## Calculated Debye temperature, volume per atom and Young's modulus for crystals that contain aluminium

For 11 crystals that contain aluminium we calculated Debye temperature, volume per atom and Young's modulus with PBE, using VASP, and collected the results in the table.

| crystal | elastic Debye temperature (K) | volume per atom (Å³) | Young's modulus (GPa) |
|---|---|---|---|
| La3AlGe (Pm-3m) | 207.23 | 37.493 | 51.16 |
| AlGaIn2Sb4 (R3m) | 217.67 | 33.251 | 57.46 |
| Al6Sb5P (Cm) | 305.51 | 28.434 | 77.95 |
| AlGaIn2As4 (Pmm2) | 277.82 | 26.502 | 77.57 |
| Al4Sb2AsP (P-42m) | 344.58 | 25.965 | 87.41 |
| AlGaIn2As3P (Pmm2) | 297.77 | 25.674 | 83.67 |
| AlIn2AsP2 (P3m1) | 316.12 | 25.413 | 84.56 |
| AlIn2P3 (I-4m2) | 343.16 | 24.387 | 90.98 |
| Al2AsN (P3m1) | 451.72 | 16.323 | 112.55 |
| ZrAlCu2 (Heusler) | 356.20 | 15.275 | 124.73 |
| AlCoAgPt (P4mm) | 231.53 | 14.437 | 87.20 |

- Crystals with a larger volume per atom mostly have a lower Young's modulus.
- The tendency does not hold for Al4Sb2AsP and AlIn2AsP2. The volume per atom of Al4Sb2AsP is larger, at 25.965 Å³ against 25.413 Å³, but its Young's modulus is higher: 87.41 GPa against 84.56 GPa.
- AlIn2P3 and AlCoAgPt also go against the tendency. The volume per atom of AlIn2P3 is larger, at 24.387 Å³ compared with 14.437 Å³ for AlCoAgPt, but its Young's modulus is higher, with 90.98 GPa against 87.20 GPa.

Calculations like these leave open whether every crystal can be made, and a few of them exist only on paper.